This table gives calculated values of effective electron mass and formation energy for 10 crystals that contain yttrium. The calculations were done with LDA in Quantum ESPRESSO.

```json
[
  {"crystal": "LaYAl2O6", "structure": "R32", "electron mass (mₑ)": 1.208, "formation energy (eV/atom)": -3.72},
  {"crystal": "CsYO2", "structure": "P4mm", "electron mass (mₑ)": 0.818, "formation energy (eV/atom)": -2.47},
  {"crystal": "LaYAl2O6", "structure": "P4/mmm", "electron mass (mₑ)": 0.478, "formation energy (eV/atom)": -3.68},
  {"crystal": "YScIn2N4", "structure": "P2/m", "electron mass (mₑ)": 0.420, "formation energy (eV/atom)": -1.09},
  {"crystal": "YScInN3", "structure": "Imm2", "electron mass (mₑ)": 0.380, "formation energy (eV/atom)": -1.43},
  {"crystal": "YScGaN3", "structure": "Imm2", "electron mass (mₑ)": 0.335, "formation energy (eV/atom)": -1.46},
  {"crystal": "YScAl2N4", "structure": "Pmm2", "electron mass (mₑ)": 0.335, "formation energy (eV/atom)": -1.71},
  {"crystal": "YSc3In2N6", "structure": "C2/m", "electron mass (mₑ)": 0.296, "formation energy (eV/atom)": -1.45},
  {"crystal": "Y3In5N8", "structure": "Cmm2", "electron mass (mₑ)": 0.181, "formation energy (eV/atom)": -0.81},
  {"crystal": "YGaBiN3", "structure": "P3m1", "electron mass (mₑ)": 0.156, "formation energy (eV/atom)": -0.54}
]
```

Broadly speaking, where the effective electron mass is larger, the formation energy is lower. Compare YScIn2N4 with YScGaN3. Although YScIn2N4 has the larger effective electron mass of the two (0.420 mₑ and 0.335 mₑ), its formation energy of -1.09 eV/atom is higher than the -1.46 eV/atom of YScGaN3.